### The mean nearest-neighbour distance, density, lattice parameter c and band gap of crystals of space group P-42m from calculation

For 9 crystals of space group P-42m, the table gives the mean nearest-neighbour distance, density, lattice parameter c and band gap as calculated with PBEsol in ABINIT 10.8.3.

| crystal | mean nearest-neighbour distance (Å) | density (g/cm³) | c (Å) | band gap (eV) |
|---|---|---|---|---|
| ZrHf2TiSe8 | 2.5835 | 6.939 | 6.52 | 0.2 |
| ZrHf2TiS8 | 2.4458 | 5.389 | 6.19 | 0.6 |
| LiCuS | 2.3740 | 4.091 | 5.54 | 0.7 |
| Li2VCuS4 | 2.2493 | 2.316 | 5.29 | 1.2 |
| LiVCu2S4 | 2.2403 | 3.128 | 5.90 | 1.0 |
| Si5Ge2C | 2.1347 | 3.501 | 5.22 | 0.0 |
| Si5GeC2 | 2.0548 | 3.345 | 5.05 | 0.0 |
| ZrHf2TiO8 | 1.9914 | 8.140 | 5.03 | 3.4 |
| Zr2HfTiO8 | 1.9845 | 6.968 | 5.03 | 3.4 |

The lattice parameter c grows at each step along ZrHf2TiO8 5.03 Å, ZrHf2TiS8 6.19 Å, ZrHf2TiSe8 6.52 Å, in which one element moves down its group. As a tendency, a larger mean nearest-neighbour distance is found together with a larger lattice parameter c. LiVCu2S4 runs against this tendency: its lattice parameter c is larger than that of LiCuS (5.90 Å vs. 5.54 Å), but its mean nearest-neighbour distance is smaller (2.2403 Å vs. 2.3740 Å).